# Crystals of space group Cm that contain oxygen: calculated volume per atom and transverse speed of sound

For 10 crystals of space group Cm that contain oxygen I computed the volume per atom and transverse speed of sound with rigid-ion Morse. The calculations were carried out in LAMMPS, and the table summarizes the results.

| crystal | volume per atom (Å³) | transverse speed of sound (km/s) |
|---|---|---|
| MgZnSi2GeO8 | 10.35 | 4.44 |
| MgZn5O6 | 11.70 | 2.66 |
| MgZn6O7 | 11.72 | 2.62 |
| ZnNiO2 | 11.77 | 2.55 |
| Mg2GeSnO6 | 11.91 | 3.47 |
| MnZn5O6 | 11.96 | 2.49 |
| MgZnGeO4 | 11.97 | 2.42 |
| MgCo5O6 | 11.99 | 2.63 |
| MgCo3O4 | 12.00 | 2.67 |
| Mg2ZrTi3O10 | 12.21 | 4.38 |

The transverse speed of sound and the volume per atom show no consistent relation across these crystals. The mean volume per atom is 11.41 Å³ among the 3 crystals that contain germanium and 11.91 Å³ among those that do not.